## Table of volume per atom, elastic constant C12, shear modulus and minimum optical phonon frequency for crystals that contain ruthenium

We computed the volume per atom, elastic constant C12, shear modulus and minimum optical phonon frequency of 14 crystals that contain ruthenium at the PET-OMat-S level in UPET 0.3.1, and the table gathers the values.

<table>
<tr><th>crystal</th><th>structure</th><th>volume per atom (Å³)</th><th>C12 (GPa)</th><th>shear modulus (GPa)</th><th>min. optical phonon at Γ (cm⁻¹)</th></tr>
<tr><td>Ti2Al3AgRu4</td><td>P4mm</td><td>14.6</td><td>103</td><td>72.1</td><td>64.09</td></tr>
<tr><td>Ba2TaRuO6</td><td>Fm-3m</td><td>13.7</td><td>106</td><td>79.4</td><td>118.07</td></tr>
<tr><td>Ru3WGe4</td><td>R3</td><td>15.0</td><td>123</td><td>69.4</td><td>81.51</td></tr>
<tr><td>AlCu2Ru</td><td>R-3m</td><td>12.9</td><td>126</td><td>44.0</td><td>92.41</td></tr>
<tr><td>ZrRu2Si2</td><td>I4/mmm</td><td>15.7</td><td>133</td><td>77.8</td><td>100.08</td></tr>
<tr><td>Co2Ni2Ru</td><td>R-3m</td><td>11.6</td><td>135</td><td>105.7</td><td>88.06</td></tr>
<tr><td>TaNbRu2</td><td>P4mm</td><td>16.2</td><td>142</td><td>67.0</td><td>24.17</td></tr>
<tr><td>NbAl2Ru3</td><td>P-3m1</td><td>14.4</td><td>147</td><td>103.0</td><td>165.23</td></tr>
<tr><td>TiNb3Al2Ru6</td><td>P-3m1</td><td>15.1</td><td>148</td><td>101.6</td><td>94.71</td></tr>
<tr><td>TiNbAl2Ru4</td><td>P4/mmm</td><td>14.5</td><td>150</td><td>97.5</td><td>143.71</td></tr>
<tr><td>CoRuSi2</td><td>P4/mmm</td><td>11.8</td><td>171</td><td>91.9</td><td>120.19</td></tr>
<tr><td>Co2Ni3Ru3</td><td>P-4m2</td><td>12.0</td><td>182</td><td>101.5</td><td>126.88</td></tr>
<tr><td>Nb2Co3Ru3</td><td>P-4m2</td><td>13.6</td><td>188</td><td>101.3</td><td>130.99</td></tr>
<tr><td>RuWO4</td><td>P-42_1m</td><td>11.3</td><td>225</td><td>101.8</td><td>161.88</td></tr>
</table>

At the top end of the elastic constant C12 values sits RuWO4 with 225 GPa. At the bottom end is Ti2Al3AgRu4 with 103 GPa. As a rule, though not a strict one, the minimum optical phonon frequency increases along with the elastic constant C12. One exception is given by TaNbRu2 and Ba2TaRuO6: the elastic constant C12 is higher for TaNbRu2 (142 GPa) than for Ba2TaRuO6 (106 GPa), while the minimum optical phonon frequency is lower for TaNbRu2 (24.17 cm⁻¹) than for Ba2TaRuO6 (118.07 cm⁻¹). With a nearly equal elastic constant C12 (147 GPa versus 148 GPa), NbAl2Ru3 and TiNb3Al2Ru6 still have a markedly different minimum optical phonon frequency, 165.23 cm⁻¹ versus 94.71 cm⁻¹.